Formation energy and minimum direct gap of crystals of space group Pmn2_1

Below are 13 crystals of space group Pmn2_1. Their formation energy and minimum direct gap were calculated with PBEsol. The program was VASP 6.6.1. Note the difference between the columns. The mean atomic mass follows from the formula, not from the calculations.

| crystal | formation energy (eV/atom) | minimum direct gap (eV) | mean atomic mass (u) |
|---|---|---|---|
| RuTeSe | −0.3865 | 1.1 | 102.55 |
| FeSbI | −0.0929 | 0.4 | 101.50 |
| InAlSb2 | −0.0744 | 0.4 | 96.33 |
| Ba2CdHgO4 | −1.7049 | 0.7 | 81.46 |
| AgBiF4 | −1.9241 | 2.1 | 65.47 |
| Zn2GaAgS4 | −0.6631 | 1.6 | 54.57 |
| AgSbF4 | −1.8189 | 2.3 | 50.94 |
| ScTaO4 | −3.1604 | 4.1 | 48.32 |
| TiZnCu2S4 | −0.7609 | 0.9 | 46.07 |
| Mg2GaAgS4 | −0.9723 | 2.2 | 44.31 |
| MgZn3S4 | −0.9567 | 2.4 | 43.59 |
| AgAsF4 | −1.5865 | 2.2 | 43.13 |
| CaSO4 | −2.3054 | 6.3 | 22.69 |

The mean atomic mass and the minimum direct gap tend to move in opposite directions. There may be exceptions. The tendency does not hold for ScTaO4 and AgAsF4. The mean atomic mass of ScTaO4 is 48.32 u, that of AgAsF4 is 43.13 u. The minimum direct gap of ScTaO4 is 4.1 eV, that of AgAsF4 is 2.2 eV, so it is larger for ScTaO4. The minimum direct gap has no steady trend in the series AgAsF4 2.2 eV, AgSbF4 2.3 eV, AgBiF4 2.1 eV. Here one element is replaced by heavier members of its group.